**Calculated density and mean nearest-neighbour distance for crystals of space group Amm2**

Table of density and mean nearest-neighbour distance, calculated with PBEsol in GPAW 26.7.0, covering 20 crystals of space group Amm2. Unlike the other columns, the mean atomic mass follows from the formula alone.

```
crystal       density (g/cm³)  mean atomic mass (u)  mean nearest-neighbour distance (Å)
Si5GeC2                  3.33                 29.63                                2.050
Mg3ZnSO3                 3.99                 27.29                                2.162
MgZn                     4.13                 44.84                                2.680
BaTiS3                   4.29                 56.28                                2.520
SnPN3                    4.63                 38.34                                1.728
Mn2Cu4PtSnS8             5.24                 58.40                                2.255
Sn6SeS5                  5.64                 79.29                                2.613
Si3PbC4                  5.84                 42.44                                1.927
PtPN3                    5.87                 53.61                                1.714
Ag2BrF                   6.92                 78.66                                2.587
ZrTiCu2                  7.10                 66.55                                2.570
NaLaHf2O6                7.45                 61.49                                2.134
In2Cu3Sb                 8.33                 90.34                                2.645
AlInBi2                  8.57                139.94                                3.028
La2IrSn4                 8.61                134.98                                2.859
Ta2Si3Ge                 9.68                 86.46                                2.689
Au4SiPbSb4              10.05                151.02                                2.641
PtIrRuMo3               14.74                129.37                                2.709
Ta3WMo2                 15.47                153.10                                2.715
IrRu4W                  15.65                130.06                                2.657
```

Range of mean nearest-neighbour distance: from 1.714 Å for PtPN3 up to 3.028 Å for AlInBi2. The mean atomic mass broadly follows the mean nearest-neighbour distance: a larger mean nearest-neighbour distance usually comes with a higher mean atomic mass.

Against the trend, Mg3ZnSO3 has a mean atomic mass of 27.29 u, lower than the 53.61 u of PtPN3, even though its mean nearest-neighbour distance of 2.162 Å is larger than the 1.714 Å of PtPN3. A further case: mean nearest-neighbour distance is 2.680 Å for MgZn and 2.587 Å for Ag2BrF, so MgZn has the larger mean nearest-neighbour distance. Even so, the mean atomic mass of MgZn (44.84 u) is lower than that of Ag2BrF (78.66 u). Similar mean nearest-neighbour distance, different mean atomic mass: Ta2Si3Ge has 2.689 Å and 86.46 u, Au4SiPbSb4 has 2.641 Å and 151.02 u.